For 13 crystals of four elements, the density, effective hole mass, band gap and volume per atom below were computed with PBE using the unnamed plane-wave code.

<table>
<tr><th>crystal</th><th>density (g/cm³)</th><th>hole mass (mₑ)</th><th>band gap (eV)</th><th>volume per atom (Å³)</th></tr>
<tr><td>SrPbBi4O8 (Amm2)</td><td>8.656</td><td>1.0</td><td>1.0</td><td>17.2</td></tr>
<tr><td>LuCuSeS (I4_1md)</td><td>6.982</td><td>0.7</td><td>0.9</td><td>20.8</td></tr>
<tr><td>GdV2BiO8 (I-4m2)</td><td>5.721</td><td>1.4</td><td>2.9</td><td>14.4</td></tr>
<tr><td>NaMg2Ta3O10 (P4/mmm)</td><td>5.657</td><td>1.8</td><td>1.5</td><td>14.2</td></tr>
<tr><td>BaZnSeO (Pm)</td><td>5.336</td><td>0.6</td><td>1.0</td><td>23.2</td></tr>
<tr><td>Sc2GeTe3Se (Imm2)</td><td>5.283</td><td>0.4</td><td>0.3</td><td>28.0</td></tr>
<tr><td>La2ScAlO6 (P-6m2)</td><td>5.090</td><td>2.4</td><td>3.2</td><td>14.5</td></tr>
<tr><td>RbKLu2S4 (C2/m)</td><td>4.833</td><td>0.5</td><td>2.3</td><td>25.9</td></tr>
<tr><td>GaCuSiO4 (Cc)</td><td>4.524</td><td>3.4</td><td>0.7</td><td>11.8</td></tr>
<tr><td>Y2Al3BN6 (P3m1)</td><td>3.980</td><td>1.1</td><td>2.0</td><td>12.3</td></tr>
<tr><td>Al3InSb2P2 (R3m)</td><td>3.898</td><td>0.2</td><td>0.4</td><td>26.7</td></tr>
<tr><td>Li3Al2GaO6 (C2/m)</td><td>3.881</td><td>1.4</td><td>5.0</td><td>8.6</td></tr>
<tr><td>Sc2Si3N4O3 (P-42_1m)</td><td>3.441</td><td>1.9</td><td>2.4</td><td>11.2</td></tr>
</table>

At the extremes of effective hole mass stand GaCuSiO4 with 3.4 mₑ and Al3InSb2P2 with 0.2 mₑ. Where the volume per atom is larger, the effective hole mass tends to be smaller. La2ScAlO6 goes against this: its volume per atom is larger than that of Li3Al2GaO6 (14.5 Å³ against 8.6 Å³), yet its effective hole mass is larger (2.4 mₑ against 1.4 mₑ). Mean effective hole mass: 1.7 mₑ for the 8 crystals that contain oxygen, 0.6 mₑ for the rest. Volumes from PBE are usually slightly too large, which makes densities slightly too low.